For 6 crystals that contain lead we calculated the longitudinal speed of sound, bulk modulus and Fermi velocity with PBEsol in SIESTA 5.4.2, and the results are gathered in the table below. Unlike the other columns, the mean atomic mass comes straight from the formula rather than from the calculations.

| crystal | structure | longitudinal speed of sound (km/s) | bulk modulus (GPa) | mean atomic mass (u) | mean Fermi velocity (×10⁵ m/s) |
|---|---|---|---|---|---|
| TlPb | R-3m | 2.04 | 37.87 | 205.79 | 11.84 |
| LiPb | CsCl type | 2.57 | 36.14 | 107.07 | 14.29 |
| Zn2PbBi | Pm | 2.95 | 57.51 | 136.73 | 10.17 |
| Li2LaPb | Heusler | 3.47 | 42.35 | 90.00 | 5.94 |
| Pt3Pb | Cu3Au type | 3.86 | 211.40 | 198.11 | 2.81 |
| ZnNi2Pb | Heusler | 4.07 | 147.59 | 97.49 | 5.73 |

The highest longitudinal speed of sound in the table belongs to ZnNi2Pb (4.07 km/s), and the lowest to TlPb (2.04 km/s). The Fermi velocity and the longitudinal speed of sound broadly move in opposite directions here, with a higher Fermi velocity typically paired with a lower longitudinal speed of sound. LiPb and TlPb break the pattern: LiPb has the higher Fermi velocity of the two (14.29 ×10⁵ m/s versus 11.84 ×10⁵ m/s), and still its longitudinal speed of sound (2.57 km/s) is higher than that of TlPb (2.04 km/s).